**Table of mean nearest-neighbour distance and surface energy for films with (001) faces**

For 10 films with (001) faces, the mean nearest-neighbour distance and surface energy given below were calculated with SevenNet-0 using SevenNet 0.13.0.

| crystal | crystal structure | film | mean nearest-neighbour distance (Å) | surface energy (J/m²) |
|---|---|---|---|---|
| RbReO4(001) | I4_1/a | 13.0 Å | 1.9603 | 0.146 |
| ZnF2(001) | rutile | 7.9 Å | 1.9688 | 0.668 |
| MgHf2O5(001) | Cmcm | 10.5 Å | 1.9709 | 1.539 |
| HfO2(001) | rutile | 4.9 Å | 1.9943 | 2.200 |
| NiSi(001) | P2_13 | 9.0 Å | 2.3133 | 0.647 |
| CrMoSi2(001) | P2_1 | 9.4 Å | 2.4718 | 1.694 |
| TiSiGe(001) | P2/c | 12.0 Å | 2.5589 | 0.952 |
| MoSi2(001) | I4/mmm | 15.6 Å | 2.5758 | 1.181 |
| Al12Mo(001) | Im-3 | 11.3 Å | 2.7053 | 0.758 |
| CaI2(001) | Pnnm | 4.5 Å | 3.0535 | 0.111 |

Among the crystals listed, HfO2(001) has the highest surface energy, at 2.200 J/m², and CaI2(001) the lowest surface energy, at 0.111 J/m². The surface energy does not follow the mean nearest-neighbour distance in any evident manner here.